Calculated values of volume per atom and density across crystals with the cubic perovskite structure that contain chlorine

For 9 crystals with the cubic perovskite structure that contain chlorine, the table reports the volume per atom and density. All entries come from PBE calculations that we run in VASP 6.6.1.

```
crystal  volume per atom (Å³)  density (g/cm³)
WGeCl3                  24.65              4.9
TlPdCl3                 30.71              4.5
AgPdCl3                 24.95              4.3
MgAuCl3                 26.13              4.2
HfHCl3                  23.84              4.0
CsPbCl3                 37.83              3.9
CaBiCl3                 36.13              3.3
RbSbCl3                 34.04              3.1
RbCrCl3                 40.89              2.0
```

The volume per atom ranges from 23.84 Å³ for HfHCl3 to 40.89 Å³ for RbCrCl3. The volume per atom and the density run in opposite directions: where the volume per atom is larger, the density is usually lower.

The trend does not hold for TlPdCl3 and HfHCl3. Although the volume per atom of TlPdCl3 is larger (30.71 Å³ against 23.84 Å³), its density is higher (4.5 g/cm³ against 4.0 g/cm³). The mean atomic mass of TlPdCl3 is 83.4 u, compared with 57.2 u for HfHCl3. This heavier average mass outweighs the larger volume per atom of TlPdCl3 and makes it denser than HfHCl3, as density equals mean atomic mass over volume per atom. CsPbCl3 and RbSbCl3 form another exception. CsPbCl3 has the larger volume per atom (37.83 Å³ versus 34.04 Å³), yet its density is higher (3.9 g/cm³ versus 3.1 g/cm³). Although CsPbCl3 has the larger volume per atom, it is the denser of the two because its atoms are heavier on average (89.3 u against 62.7 u for RbSbCl3). Since density is the mean atomic mass divided by the volume per atom, the heavier atoms account for the difference.